The table below lists the lattice parameter a and density of 10 crystals of space group P4mm that contain chlorine, calculated with PET-OMat-S in UPET. The mean atomic mass needed no calculation beyond the formula.

| crystal | a (Å) | mean atomic mass (u) | density (g/cm³) |
|---|---|---|---|
| K2In2IBr2Cl | 5.803 | 78.7 | 3.6 |
| Cs2Sn2Br3Cl3 | 5.781 | 84.9 | 3.6 |
| In2Tl2IBr2Cl | 5.780 | 120.1 | 5.6 |
| In2Ag2IBr2Cl | 5.533 | 95.9 | 4.2 |
| Cs2Li2Br3Cl | 5.198 | 69.4 | 3.4 |
| Cs2KLiCl4 | 5.145 | 56.7 | 2.6 |
| CsRbICl | 5.108 | 95.2 | 3.1 |
| CsTlICl | 4.981 | 124.9 | 4.3 |
| RbNaICl | 4.576 | 67.7 | 2.8 |
| InTlBrCl | 3.972 | 108.6 | 5.7 |

No clear trend linked the lattice parameter a to the mean atomic mass in this set of crystals. The lattice parameter a ranged from 3.972 Å for InTlBrCl to 5.803 Å for K2In2IBr2Cl. Cs2Sn2Br3Cl3 and In2Tl2IBr2Cl were close in lattice parameter a, at 5.781 Å and 5.780 Å, yet far apart in mean atomic mass, at 84.9 u and 120.1 u.